## Table of effective electron mass and density for crystals that contain antimony

This update covers 13 crystals that contain antimony, with the effective electron mass and density of each calculated with PBEsol in CP2K 2026.2.

| crystal | structure | electron mass (mₑ) | density (g/cm³) |
|---|---|---|---|
| Ga7Sb3AsP3 | R3 | 0.03 | 5.0 |
| Zn2Si2SbAs3 | C2 | 0.06 | 4.8 |
| AlSbAs2 | Pmn2_1 | 0.15 | 4.5 |
| Al4GaSb5 | I-4 | 0.15 | 4.4 |
| Pb2SbCl | P3m1 | 0.32 | 6.4 |
| TaFeSb | half-Heusler | 0.34 | 11.5 |
| NbSbO4 | Cmmm | 0.35 | 5.6 |
| Al8In2Sb4AsP5 | Cm | 0.36 | 3.8 |
| Ca6SbPCl6 | P4/mmm | 0.42 | 2.6 |
| Si2Sb3AsO14 | P3 | 0.45 | 4.1 |
| VFeSb | half-Heusler | 0.51 | 7.9 |
| VSbO4 | P4/nbm | 0.76 | 5.4 |
| BiSbP2O10 | P-1 | 1.23 | 4.8 |

We see no clear relation between the effective electron mass and the density in this table. If we take only the 4 crystals that contain oxygen, their mean effective electron mass is 0.70 mₑ, while the rest of the table averages 0.26 mₑ.